## A table of mean nearest-neighbour distance, formation energy and density for crystals that contain tantalum

For 17 crystals that contain tantalum, we calculated the mean nearest-neighbour distance, formation energy and density using PET-OMat-S as implemented in UPET 0.3.1, and the results are collected here.

\begin{tabular}{lrrrr}
\hline
crystal & structure & mean nearest-neighbour distance (Å) & formation energy (eV/atom) & density (g/cm³) \\
\hline
TaRe & Cmmm & 2.75 & -0.20 & 18.5 \\
Ta2W3 & R-3m & 2.77 & -0.10 & 17.9 \\
HfTa2W2C5 & Imm2 & 2.21 & -0.37 & 14.4 \\
TaMo & R-3m & 2.77 & -0.11 & 13.6 \\
HfTaC2 & R-3m & 2.26 & -0.87 & 13.5 \\
TaNbRu2 & P4/mmm & 2.72 & -0.26 & 12.2 \\
TaNb2Al2W3 & C2 & 2.62 & -0.10 & 12.2 \\
TaVN2 & P4/mmm & 2.14 & -1.02 & 10.8 \\
Ti2TaCo8W & P3m1 & 2.46 & -0.20 & 10.5 \\
Ta4Nb4PC7 & Imm2 & 2.28 & -0.21 & 10.2 \\
TaMo7N8 & P3m1 & 2.17 & -0.56 & 9.8 \\
TaGe3 & Pm-3n & 2.66 & 0.16 & 9.6 \\
TaWSi4 & Cmmm & 2.66 & -0.35 & 9.3 \\
TaNb3C4 & Pm-3m & 2.25 & -0.55 & 9.3 \\
TaNb5N6 & P-6m2 & 2.22 & -1.08 & 9.3 \\
TiTaC2 & P-6m2 & 2.12 & -0.60 & 8.3 \\
ZrTiTa2Si4 & Pmm2 & 2.61 & -0.38 & 7.8 \\
\hline
\end{tabular}

At the two ends of the formation energy range sit TaGe3, with 0.16 eV/atom, and TaNb5N6, with −1.08 eV/atom. As a general tendency, the formation energy is higher in crystals whose mean nearest-neighbour distance is larger. Compare TaWSi4 and Ti2TaCo8W: the mean nearest-neighbour distance is larger for TaWSi4 (2.66 Å against 2.46 Å), while the formation energy of TaWSi4 is lower (−0.35 eV/atom against −0.20 eV/atom).